# Volumes per atom of crystals of space group P3m1

We calculated the volumes per atom of 12 crystals of space group P3m1 with PET-OMat-S, using UPET 0.3.1. The results are listed below. The column for mean atomic mass comes from the formula, not from the calculations.

```
crystal     volume per atom (Å³)  mean atomic mass (u)
MgPbTeSe                   37.56                   110
BeCd2Te3                   31.61                   103
Mg3TeSe2                   29.33                    60
In2AsP                     28.04                    84
TaGe2Pb2C                  23.37                   125
In3PN2                     19.15                    67
Y3GaN4                     16.64                    49
Fe3Ni2Pt                   12.27                    80
TiNbCo8W2                  12.21                    82
Co7Rh3                     11.97                    72
Al5Ga5C6N2                 11.96                    32
Sc2AlGa3N6                 10.14                    34
```

The volume per atom is largest for MgPbTeSe, at 37.56 Å³, and smallest for Sc2AlGa3N6, at 10.14 Å³. There is a tendency for the volume per atom to be larger when the mean atomic mass is higher. TiNbCo8W2 and Mg3TeSe2 run counter to this tendency. The mean atomic mass of TiNbCo8W2 (82 u) exceeds that of Mg3TeSe2 (60 u), whereas the volume per atom of TiNbCo8W2 (12.21 Å³) is smaller than that of Mg3TeSe2 (29.33 Å³).